Change in volume per atom and distance to the site's neighbours in tantalum-doped crystals

The change in volume per atom and distance to the site's neighbours of 6 tantalum-doped crystals were calculated with HSE12s, using the unnamed plane-wave code, and are collected in the table.

```
crystal  crystal structure                      defect  change in volume (%)  mean distance to neighbours (Å)
BaNb4O6             P4/mmm  Ta-doped, cell of 33 atoms                 0.014                            2.058
InCuSe2              I-42d  Ta-doped, cell of 32 atoms                -0.523                            2.537
VB2                 P6/mmm  Ta-doped, cell of 24 atoms                 2.906                            2.327
TiAg                P4/nmm  Ta-doped, cell of 32 atoms                 0.098                            2.890
Au5Sn                  R32  Ta-doped, cell of 24 atoms                -0.011                            2.926
TiIr3           Cu3Au type  Ta-doped, cell of 32 atoms                 0.512                            2.719
```

Among the entries, the largest change in volume per atom belongs to Ta-doped VB2, at 2.906 %, and the smallest to Ta-doped InCuSe2, at -0.523 %. The table reveals no consistent connection between distance to the site's neighbours and change in volume per atom.